I used MACE 0.3.16 with MACE-MPA-0 to calculate the change in volume per atom, distance to the site's neighbours and substitution energy for 10 lead-doped crystals. The table gives the values I obtained.

| crystal | crystal structure | defect | change in volume (%) | mean distance to neighbours (Å) | substitution energy (eV) |
|---|---|---|---|---|---|
| Lu3GaO6 | R-3 | Pb-doped, cell of 40 atoms | 3.46 | 2.1847 | 3.94 |
| GaN | zinc blende | Pb-doped, cell of 32 atoms | 3.14 | 2.2029 | 3.58 |
| HfTiBN | R3m | Pb-doped, cell of 28 atoms | 2.17 | 2.4567 | 5.50 |
| MoP | WC type | Pb-doped, cell of 36 atoms | 2.13 | 2.6361 | 4.85 |
| Ti2AlN | P6_3/mmc | Pb-doped, cell of 32 atoms | 1.69 | 2.9518 | 0.94 |
| GaAs | wurtzite | Pb-doped, cell of 48 atoms | 1.36 | 2.7160 | 1.32 |
| Ga2InN3 | P3m1 | Pb-doped, cell of 36 atoms | 1.13 | 2.2187 | 1.95 |
| GaInP2 | R3m | Pb-doped, cell of 32 atoms | 1.01 | 2.6739 | 1.36 |
| Nb6AlSiC4 | P-6m2 | Pb-doped, cell of 48 atoms | 0.62 | 3.0503 | 1.18 |
| Sc6In2O | Fm-3m | Pb-doped, cell of 36 atoms | 0.31 | 3.2083 | 0.20 |

The distance to the site's neighbours ranges from 2.1847 Å for Pb-doped Lu3GaO6 to 3.2083 Å for Pb-doped Sc6In2O. There is a rough trend in the table. The crystals with a higher substitution energy usually have a smaller distance to the site's neighbours. An example that breaks the pattern is Pb-doped HfTiBN compared with Pb-doped Lu3GaO6. Its substitution energy (5.50 eV) is higher than that of Pb-doped Lu3GaO6 (3.94 eV), and still its distance to the site's neighbours (2.4567 Å) is larger than the 2.1847 Å of Pb-doped Lu3GaO6. Averaged over the 5 crystals that contain gallium, the distance to the site's neighbours is 2.3992 Å. For the remaining crystals the average is 2.8606 Å.

I treated the defects as neutral, and the defect energies are given for exchange of atoms with the pure elements.